For 12 arsenic-doped crystals that contain tellurium, the change in volume per atom and distance to the site's neighbours were computed with PBE in VASP, and the results appear in the table.

```
crystal,crystal structure,defect,change in volume (%),mean distance to neighbours (Å)
Mn2Cd3Te5,R3m,"As-doped, cell of 30 atoms",-2.381,2.54
Cd3Hg2Te5,R3m,"As-doped, cell of 30 atoms",-1.929,2.62
MgCd2Te3,P3m1,"As-doped, cell of 24 atoms",-1.920,2.64
GeTe,R3m,"As-doped, +1.6% biaxial strain in the (0001) plane, cell of 32 atoms",-1.865,2.87
Cd4Te2SeS,R3m,"As-doped, cell of 32 atoms",-1.715,2.61
Li3SbTe4,P-43m,"As-doped, cell of 32 atoms",-1.686,2.75
Zn5Te3Se2,I-4m2,"As-doped, cell of 30 atoms",-1.604,2.44
Pb2TeSe,R-3m,"As-doped, cell of 28 atoms",-1.089,3.03
Re3MoTe4S4,R3m,"As-doped, cell of 24 atoms",-0.748,2.62
Cd2TeSe,R3m,"As-doped, cell of 28 atoms",-0.373,2.62
Mg4TeSe3,R3m,"As-doped, −3% biaxial strain in the (0001) plane, cell of 32 atoms",0.694,2.56
In2TeC,R3m,"As-doped, cell of 28 atoms",4.435,2.75
```

No clear link between the distance to the site's neighbours and the change in volume per atom emerged from these values. Although the distance to the site's neighbours of As-doped Mn2Cd3Te5 (2.54 Å) was close to that of As-doped Mg4TeSe3 (2.56 Å), their changes in volume per atom differed markedly, at -2.381 % and 0.694 %. No crystal in the table exceeded the distance to the site's neighbours of As-doped Pb2TeSe, which came to 3.03 Å, and none fell below the 2.44 Å of As-doped Zn5Te3Se2.